We have now calculated the minimum direct gaps for 13 crystals of four elements, using LDA in FLEUR, and the results are collected in the table. The mean atomic mass in the table follows from the formula alone, so no calculation was needed for it.

| crystal | minimum direct gap (eV) | mean atomic mass (u) |
|---|---|---|
| Sc2AlGaO6 (R3) | 4.365 | 28 |
| KLaTi2O6 (P4/mmm) | 2.013 | 37 |
| Sc3GaInN5 (R3m) | 1.621 | 39 |
| Sc2AlBiO6 (R3) | 2.919 | 42 |
| Sr2TiSnO6 (I4/m) | 3.215 | 44 |
| K2TaNbO6 (P4/mmm) | 1.998 | 45 |
| Y2Sc2InN5 (C2/m) | 1.179 | 45 |
| ZrTiSn2O6 (P4mm) | 1.592 | 47 |
| LaAl2BiO6 (P4/mmm) | 3.324 | 50 |
| Ba2ZrTiO6 (P4/mmm) | 1.977 | 51 |
| Ba2TaAlO6 (P4/mmm) | 1.186 | 58 |
| AlGa3SbAs3 (Pmm2) | 0.392 | 73 |
| ZrHfNi2Sn2 (R3m) | 0.923 | 104 |

None of the other crystals reaches the minimum direct gap of Sc2AlGaO6, which is 4.365 eV, and none goes below that of AlGa3SbAs3, which is 0.392 eV. Where the mean atomic mass is higher, the minimum direct gap is usually smaller. LaAl2BiO6 and Sc3GaInN5 go against this. The mean atomic mass of LaAl2BiO6 is higher (50 u versus 39 u), but its minimum direct gap, 3.324 eV, is larger than the 1.621 eV of Sc3GaInN5.